## Change in volume per atom, distance to the site's neighbours, maximum gap near the Fermi level and maximum atomic spin moment of point defects in crystals that contain zirconium

We calculated the change in volume per atom, distance to the site's neighbours, maximum gap near the Fermi level and maximum atomic spin moment of 6 point defects in crystals that contain zirconium with HSE06, using the unnamed plane-wave code, and collected the results in the table.

```
crystal  crystal structure                      defect  change in volume (%)  mean distance to neighbours (Å)  max. gap near the Fermi level (eV)  max. spin moment of an atom (μB)
ZrO2                P2_1/c                      25% Lu                   4.0                             2.25                               3.639                              0.75
ZrSiO4            I4_1/amd  As-doped, cell of 48 atoms                   3.6                             2.13                               2.109                              0.34
SrZrO3                Pnma                     4.17% P                   3.4                             2.47                               1.665                              0.49
BaZrO3    cubic perovskite                     4.17% P                   3.1                             2.44                               1.440                              0.47
ZrZnN2                P3m1  Si-doped, cell of 36 atoms                   2.9                             2.51                               0.966                              0.28
Zr3TiO8              P-43m  Bi-doped, cell of 48 atoms                   1.9                             2.09                               2.022                              0.17
```

Among these crystals, Si-doped ZrZnN2 has the smallest maximum gap near the Fermi level (0.966 eV) and ZrO2 with 25% Lu the largest (3.639 eV). As a rule, the larger the distance to the site's neighbours, the smaller the maximum gap near the Fermi level, though not without exceptions. Not every pair follows this. For ZrO2 with 25% Lu and Bi-doped Zr3TiO8 the distance to the site's neighbours is 2.25 Å and 2.09 Å, and the maximum gap near the Fermi level is 3.639 eV and 2.022 eV, so ZrO2 with 25% Lu has the larger distance to the site's neighbours but the larger maximum gap near the Fermi level.